**Computed values for point defects in crystals that contain germanium: maximum shift of a host atom and maximum gap near the Fermi level**

The table below lists the maximum shift of a host atom and maximum gap near the Fermi level of 12 point defects in crystals that contain germanium, all calculated with r2SCAN in the unnamed plane-wave code.

| crystal | crystal structure | defect | max. shift of a host atom (Å) | max. gap near the Fermi level (eV) |
|---|---|---|---|---|
| Si15Ge | Cm | Ge interstitial, cell of 49 atoms | 0.123 | 0.3 |
| Ge2Se3S | C2 | S-on-Se antisite (site 2 of 2), cell of 48 atoms | 0.075 | 2.2 |
| Ge2SnTe2Se | Cm | Ge-on-Sn antisite, cell of 24 atoms | 0.121 | 0.6 |
| Si2GeN4 | P1 | Ge interstitial, cell of 29 atoms | 0.280 | 2.2 |
| MgZnGe4O10 | Amm2 | O vacancy (site 6 of 6), cell of 47 atoms | 0.782 | 2.3 |
| SiGe2Sn | P-4m2 | Sn-on-Ge antisite, cell of 32 atoms | 0.135 | 0.2 |
| GeSn4Te5 | R-3m | Sn-on-Te antisite (site 3 of 3), cell of 30 atoms | 0.278 | 0.2 |
| Si3GeO8 | Cmmm | O vacancy (site 2 of 3), cell of 23 atoms | 0.404 | 3.7 |
| Si2Ge3SnN8 | Pm | N vacancy (site 3 of 8), cell of 41 atoms | 0.286 | 1.0 |
| Th2SiGeO8 | I-4m2 | Si vacancy, cell of 47 atoms | 0.102 | 3.8 |
| ZnGeSb2 | I-42d | Zn vacancy, cell of 31 atoms | 0.278 | 0.2 |
| ZnGeP2 | I-42d | Ge-on-P antisite, cell of 40 atoms | 0.120 | 1.2 |

Compare the Ge interstitial in Si2GeN4 and the Sn-on-Te antisite in GeSn4Te5, whose maximum shift of a host atom values, 0.280 Å and 0.278 Å, nearly coincide. The maximum gap near the Fermi level is 2.2 eV for the Ge interstitial in Si2GeN4 and 0.2 eV for the Sn-on-Te antisite in GeSn4Te5, a clear difference. If one sorts the table by maximum shift of a host atom, the maximum gap near the Fermi level shows no clear pattern along the list. It is useful to split the table. The 3 crystals that contain oxygen average 3.3 eV in maximum gap near the Fermi level, while the others average 0.9 eV.